### Comparing mean nearest-neighbour distance, formation energy, minimum direct gap and density across crystals of space group Pmmn

The table lists the mean nearest-neighbour distance, formation energy, minimum direct gap and density of 7 crystals of space group Pmmn. We calculate all values with r2SCAN in VASP.

\begin{tabular}{lrrrr}
\hline
crystal & mean nearest-neighbour distance (Å) & formation energy (eV/atom) & minimum direct gap (eV) & density (g/cm³) \\
\hline
ZrHfO4 & 2.064 & -3.827 & 4.8 & 8.31 \\
HfTiO4 & 1.974 & -3.522 & 2.7 & 7.73 \\
YScN2 & 2.305 & -2.066 & 0.5 & 5.14 \\
ZrHfS4 & 2.526 & -1.556 & 1.2 & 5.36 \\
ZrHfSe4 & 2.662 & -1.246 & 0.6 & 6.79 \\
Cd2SeS & 2.745 & -0.673 & 0.4 & 6.43 \\
Cs3CuGe4 & 2.921 & -0.263 & 1.2 & 4.39 \\
\hline
\end{tabular}

Most crystals follow one pattern here: the larger the mean nearest-neighbour distance, the higher the formation energy. Compared with HfTiO4, ZrHfO4 goes against the trend. It has a larger mean nearest-neighbour distance, 2.064 Å instead of 1.974 Å, and still its formation energy of -3.827 eV/atom is lower than the -3.522 eV/atom of HfTiO4.

If we split the table, the 4 crystals that contain hafnium reach a mean formation energy of -2.538 eV/atom, and the rest reach -1.001 eV/atom. We see a steady rise of the formation energy along ZrHfO4 -3.827 eV/atom, ZrHfS4 -1.556 eV/atom, ZrHfSe4 -1.246 eV/atom, where each step swaps one element for the next heavier member of its group.